This table lists maximum shift of a host atom and maximum gap near the Fermi level for 6 point defects in crystals that contain molybdenum. All values were calculated with r2SCAN+rVV10 in VASP 6.6.1.

```
crystal      crystal structure                                                      defect  max. shift of a host atom (Å)  max. gap near the Fermi level (eV)
Mo4Te5Se3                   Pm                  Te vacancy (site 5 of 5), cell of 23 atoms                           0.15                               0.295
Mo2TeSe2S                 P3m1                                Te vacancy, cell of 23 atoms                           0.10                               0.515
W3MoS8                    Pmm2            Mo-on-S antisite (site 2 of 4), cell of 24 atoms                           0.06                               0.225
WMo3Te6Se2                  Pm  Te-on-Se antisite (next to 1 Mo and 2 W), cell of 24 atoms                           0.05                               0.863
W2Mo2Te5Se3               P3m1            W-on-Mo antisite (site 1 of 2), cell of 36 atoms                           0.01                               0.683
WMoSe4                    C2/m                          Mo-on-W antisite, cell of 24 atoms                           0.01                               1.022
```

The maximum shifts of a host atom mostly run against the maximum gaps near the Fermi level. A crystal with a larger maximum gap near the Fermi level usually has a smaller maximum shift of a host atom. The Te vacancy in Mo4Te5Se3 and the Mo-on-S antisite in W3MoS8 are one exception to this. The maximum gap near the Fermi level of the Te vacancy in Mo4Te5Se3 is larger (0.295 eV against 0.225 eV). Its maximum shift of a host atom is larger (0.15 Å against 0.06 Å). The maximum gap near the Fermi level ranges from 0.225 eV for the Mo-on-S antisite in W3MoS8 to 1.022 eV for the Mo-on-W antisite in WMoSe4.